### Volume per atom, net spin moment per atom and formation energy for a set of crystals that contain germanium

Listed below are 10 crystals that contain germanium together with their volume per atom, net spin moment per atom and formation energy, as calculated in VASP at the PBE+U level. The column of mean atomic masses needs no calculation, since it comes straight from the formula.

```
crystal,structure,volume per atom (Å³),net moment per atom (μB),mean atomic mass (u),formation energy (eV/atom)
MnAgGeO4,P6_222,13.4,0.190,43,-1.60
VGe2PbO7,Ama2,14.7,0.091,47,-2.07
CrAgGeO4,P6_222,15.2,0.429,42,-1.58
Cs2MnGe3O9,P6_3/m,15.7,0.000,46,-2.07
Rb2CoGe2O6,C222_1,17.1,0.273,43,-2.02
EuVGe3,P6_3/mmc,19.6,1.373,84,-0.41
Gd2MgGe2,P4/mbm,23.3,0.000,97,-0.75
Gd3Ge4Sn,P-62c,23.6,0.000,110,-0.65
Eu2AgGe3,Fddd,25.2,2.374,105,-0.53
Eu2GeSe4,P2_1,29.4,2.000,99,-1.54
```

The formation energy and the volume per atom tend to rise together: a higher formation energy mostly goes with a larger volume per atom. Compare EuVGe3 with Eu2GeSe4. The formation energy is -0.41 eV/atom for EuVGe3 and -1.54 eV/atom for Eu2GeSe4, so EuVGe3 has the higher formation energy, but its volume per atom is smaller: 19.6 Å³ against 29.4 Å³. Compare also MnAgGeO4 with Cs2MnGe3O9. Of the two, MnAgGeO4 has the higher formation energy, -1.60 eV/atom as opposed to -2.07 eV/atom, and yet the smaller volume per atom, 13.4 Å³ as opposed to 15.7 Å³. Averaged over the 5 crystals that contain oxygen, the formation energy is -1.87 eV/atom. For the remaining crystals it is -0.78 eV/atom.